### Point defects in crystals that contain oxygen: distance to the site's neighbours, maximum atomic spin moment, maximum gap near the Fermi level and change in volume per atom

This table holds calculated distance to the site's neighbours, maximum atomic spin moment, maximum gap near the Fermi level and change in volume per atom for 9 point defects in crystals that contain oxygen. The method was PBEsol, run in the unnamed plane-wave code.

| crystal | crystal structure | defect | mean distance to neighbours (Å) | max. spin moment of an atom (μB) | max. gap near the Fermi level (eV) | change in volume (%) |
|---|---|---|---|---|---|---|
| Ac2BrClO2 | P4mm | Se-doped, cell of 24 atoms | 3.612 | 0.6 | 3.20 | 0.99 |
| Al2O3 | R-3c | P-doped, cell of 40 atoms | 2.194 | 0.3 | 2.68 | 4.90 |
| TiO2 | Pbcn | 12.5% Ga | 1.990 | 0.1 | 2.44 | 0.40 |
| ScZnAlO4 | R3m | Cu-doped, −3% biaxial strain in the (0001) plane, cell of 28 atoms | 1.951 | 0.6 | 2.27 | 0.19 |
| CsIO3 | R3m | P-doped, cell of 45 atoms | 2.370 | 0.4 | 1.27 | 3.74 |
| MgSnO3 | R-3 | Cu-doped, cell of 40 atoms | 2.133 | 0.6 | 0.99 | -0.05 |
| In2Ge2O7 | Fd-3m | B-doped, cell of 44 atoms | 2.117 | 0.3 | 0.92 | 0.56 |
| GeO2 | rutile | 12.5% Fe | 1.870 | 1.5 | 0.48 | -0.89 |
| WO3 | P6/mmm | 16.7% Pt | 1.915 | 0.5 | 0.46 | -0.37 |

On the whole, a crystal with a larger distance to the site's neighbours also has a larger change in volume per atom. This is a tendency, not a law. Se-doped Ac2BrClO2 is an exception. Its distance to the site's neighbours is larger than that of P-doped Al2O3 (3.612 Å against 2.194 Å). Yet its change in volume per atom is smaller: 0.99 % against 4.90 %. The same happens with Cu-doped MgSnO3 and TiO2 with 12.5% Ga. Of the two, Cu-doped MgSnO3 has the larger distance to the site's neighbours: 2.133 Å as against 1.990 Å. But the change in volume per atom of Cu-doped MgSnO3 is smaller than that of TiO2 with 12.5% Ga, at -0.05 % as against 0.40 %. The change in volume per atom ranges from -0.89 % for GeO2 with 12.5% Fe to 4.90 % for P-doped Al2O3.